Using UPET and PET-MAD-S 1.6, I worked out the elastic constant C12 and Debye temperature of 14 crystals that contain boron. The results are gathered in the table.

```
crystal           C12 (GPa)  elastic Debye temperature (K)
TaNbB2 (P4/mmm)      198.06                          547.1
AlGaBN3 (P3m1)       194.02                          755.2
AlGaB2N4 (P3m1)      179.51                          931.0
TiWBC (R3m)          135.82                          604.1
B4PN3 (P-43m)        124.91                         1493.8
AgBO2 (I-42d)        120.31                          564.4
Ti4BN3 (Pm-3m)       107.89                          897.3
B4Sb2AsP (P-42m)      75.11                          586.8
NbB2 (P6/mmm)         72.88                          759.4
B4Sb2AsP (P3m1)       69.43                          577.8
AlB5As2P4 (P3m1)      54.78                          735.0
AlB3AsP3 (P3m1)       45.86                          718.3
AlB3As2P2 (R3m)       39.51                          627.0
AlB2As3 (I-4m2)       27.38                          529.5
```

The elastic constant C12 tells me little about the Debye temperature here. The two do not seem to be related in any clear way. Averaging the elastic constant C12 gives 52.01 GPa for the 6 crystals that contain arsenic and 141.68 GPa for all the others. TaNbB2 has the highest elastic constant C12 here (198.06 GPa), while AlB2As3 sits at the other end with 27.38 GPa.

I should add that calculations of this kind say nothing about whether every one of these crystals can be made. Some exist only on paper.